**Maximum atomic spin moment and maximum gap near the Fermi level of point defects in crystals that contain sulfur**

I calculated the maximum atomic spin moment and maximum gap near the Fermi level of 16 point defects in crystals that contain sulfur with HSE03, using VASP, and the table lists the results. Before these calculations I relaxed the crystal structures with a different method, r2SCAN.

```
crystal      crystal structure                                                   defect  max. spin moment of an atom (μB)  max. gap near the Fermi level (eV)
ZrSn2S6                      –                                           8.33% P, sheet                               0.3                                1.03
Mg2SeS                     R3m      Mg vacancy (next to 3 S and 1 Se), cell of 31 atoms                               0.4                                2.45
Cu2WS4                       –                                          6.25% As, sheet                               0.3                                1.15
Mg2BeSeS2                 P3m1                             Be vacancy, cell of 23 atoms                               0.4                                2.63
Cd6TeSe2S3                  Cm               Cd vacancy (site 6 of 6), cell of 35 atoms                               0.2                                1.22
MoS2                         –                                           7.14% I, sheet                               0.4                                1.37
SnPS3                       Pc          S-on-P antisite (site 2 of 2), cell of 40 atoms                               0.4                                1.19
Mg3HgSe2S2                P3m1                                                 12.5% As                               0.3                                1.33
Mg2Zn2Se3S                P3m1                                P-doped, cell of 32 atoms                               0.3                                2.29
MgCdSeS                   P3m1                             Mg vacancy, cell of 35 atoms                               0.2                                2.15
LuScB2S6                   R-3                               Pb-doped, cell of 40 atoms                               0.1                                1.96
NaYbS2                    R-3m                         H interstitial, cell of 29 atoms                               0.2                                1.19
Cd3Hg3Se4S2               P3m1               Hg vacancy (site 2 of 3), cell of 35 atoms                               0.0                                0.54
Sb2S3                        –  Sb-on-S antisite (2-fold site), sheet, cell of 30 atoms                               0.3                                0.92
CrCuS2                     R3m                         S interstitial, cell of 29 atoms                               3.1                                1.01
ZnHgSeS                   P3m1                               Cu-doped, cell of 36 atoms                               0.3                                0.62
```

Of the crystals listed, the Be vacancy in Mg2BeSeS2 has the largest maximum gap near the Fermi level, 2.63 eV, and the Hg vacancy in Cd3Hg3Se4S2 the smallest, 0.54 eV. Knowing the maximum gap near the Fermi level of a crystal in this table tells little about its maximum atomic spin moment.

A near match in maximum gap near the Fermi level (1.03 eV for ZrSn2S6 with 8.33% P, 1.01 eV for the S interstitial in CrCuS2) does not bring a match in maximum atomic spin moment, which is 0.3 μB and 3.1 μB respectively. Among the crystals that contain magnesium, 5 in all, the maximum gap near the Fermi level averages 2.17 eV. The remaining crystals average 1.11 eV.